Here are calculated refractive index, maximum zone-centre phonon frequency without LO shift and band gap for 9 crystals that contain gallium. The calculations were done with LDA in the unnamed code.

| crystal | structure | long-wavelength refractive index | max. phonon at Γ, no LO shift (cm⁻¹) | band gap (eV) |
|---|---|---|---|---|
| GaAgO2 | P6_3/mmc | 2.5 | 712 | 0.85 |
| Ga2BP3 | Cc | 3.3 | 690 | 0.95 |
| GaCuO2 | R-3m | 2.4 | 732 | 1.18 |
| GaCuO2 | P6_3/mmc | 2.4 | 778 | 1.20 |
| GaP | zinc blende | 3.3 | 365 | 1.38 |
| GaInO3 | P6_3/mmc | 2.1 | 671 | 1.73 |
| Al2GaInN4 | I-4 | 2.3 | 721 | 2.26 |
| LiGaO2 | P6_3/mmc | 1.9 | 965 | 2.91 |
| AlGaO3 | R3c | 1.9 | 722 | 4.22 |

Sorting by band gap puts the crystals roughly, but not exactly, in order of falling refractive index. GaP does not fit the trend. Compared with GaCuO2 (R-3m), its band gap is larger (1.38 eV against 1.18 eV), while its refractive index is higher (3.3 against 2.4). For the crystals that contain oxygen, 6 in all, the refractive index averages 2.2. For the remaining ones it averages 3.0.